Distance to the site's neighbours and change in volume per atom for a set of point defects in crystals that contain fluorine

Below are 9 point defects in crystals that contain fluorine with their distance to the site's neighbours and change in volume per atom. The values come from SevenNet-l3i5 calculations run in SevenNet.

| crystal | crystal structure | defect | mean distance to neighbours (Å) | change in volume (%) |
|---|---|---|---|---|
| MgF2 | rutile | S-doped, cell of 24 atoms | 2.37 | 6.42 |
| SrClF | P4/nmm | Pb-doped, cell of 24 atoms | 2.55 | 0.53 |
| Cs3TeF | Pm-3m | As-doped, cell of 35 atoms | 4.24 | 1.24 |
| BeF2 | P6_222 | B-doped, cell of 27 atoms | 1.40 | −3.01 |
| Ti2BrNF2 | Pmmm | 25% Te | 2.75 | 0.97 |
| LaH2F | P6/mmm | 6.25% O | 2.37 | 2.17 |
| CaCrF4 | I4/mcm | H-doped, cell of 24 atoms | 1.92 | −0.39 |
| Ag2F | CdI2 type | 5.56% Na | 2.20 | 0.22 |
| Cu2NF | P-4m2 | 25% O | 2.05 | −3.30 |

The change in volume per atom ranges from −3.30 % for Cu2NF with 25% O to 6.42 % for S-doped MgF2. As a rule here, the change in volume per atom is larger in crystals whose distance to the site's neighbours is larger. Not every crystal fits. Ti2BrNF2 with 25% Te has the larger distance to the site's neighbours (2.75 Å, against 2.37 Å for S-doped MgF2) but the smaller change in volume per atom (0.97 %, against 6.42 %).